Computed maximum zone-centre phonon frequency without LO shift, elastic constant C11, elastic constant C12 and mean nearest-neighbour distance in crystals of three elements

The table lists the maximum zone-centre phonon frequency without LO shift, elastic constant C11, elastic constant C12 and mean nearest-neighbour distance of 11 crystals of three elements, calculated with PBE in the unnamed code.

<table>
<tr><th>crystal</th><th>max. phonon at Γ, no LO shift (cm⁻¹)</th><th>C11 (GPa)</th><th>C12 (GPa)</th><th>mean nearest-neighbour distance (Å)</th></tr>
<tr><td>Li2CdPt (F-43m)</td><td>349</td><td>67.73</td><td>65.35</td><td>2.7630</td></tr>
<tr><td>Zn2RhRu (Heusler)</td><td>224</td><td>208.53</td><td>159.36</td><td>2.6183</td></tr>
<tr><td>Al2NiRu (P4/mmm)</td><td>373</td><td>282.22</td><td>129.69</td><td>2.5605</td></tr>
<tr><td>Mg3TeS2 (P3m1)</td><td>362</td><td>72.94</td><td>33.03</td><td>2.5180</td></tr>
<tr><td>Si14GeSn (P-42m)</td><td>482</td><td>140.07</td><td>52.71</td><td>2.3924</td></tr>
<tr><td>Al5GaP6 (P31m)</td><td>427</td><td>149.38</td><td>54.66</td><td>2.3817</td></tr>
<tr><td>In2CN (R-3m)</td><td>485</td><td>237.10</td><td>94.64</td><td>2.3804</td></tr>
<tr><td>ScInN2 (P4/mmm)</td><td>492</td><td>355.41</td><td>66.10</td><td>2.2994</td></tr>
<tr><td>Al3BP4 (P-43m)</td><td>563</td><td>152.12</td><td>66.72</td><td>2.1784</td></tr>
<tr><td>Si5GeC4 (I-4)</td><td>751</td><td>322.73</td><td>74.03</td><td>1.9603</td></tr>
<tr><td>ScPO4 (I-4)</td><td>1060</td><td>71.62</td><td>25.41</td><td>1.6138</td></tr>
</table>

The mean nearest-neighbour distance and the maximum zone-centre phonon frequency without LO shift broadly move in opposite directions: where the mean nearest-neighbour distance is larger, the maximum zone-centre phonon frequency without LO shift is mostly lower. The trend does not hold everywhere. Compared with Zn2RhRu, Li2CdPt has a larger mean nearest-neighbour distance (2.7630 Å against 2.6183 Å), but its maximum zone-centre phonon frequency without LO shift is higher (349 cm⁻¹ against 224 cm⁻¹).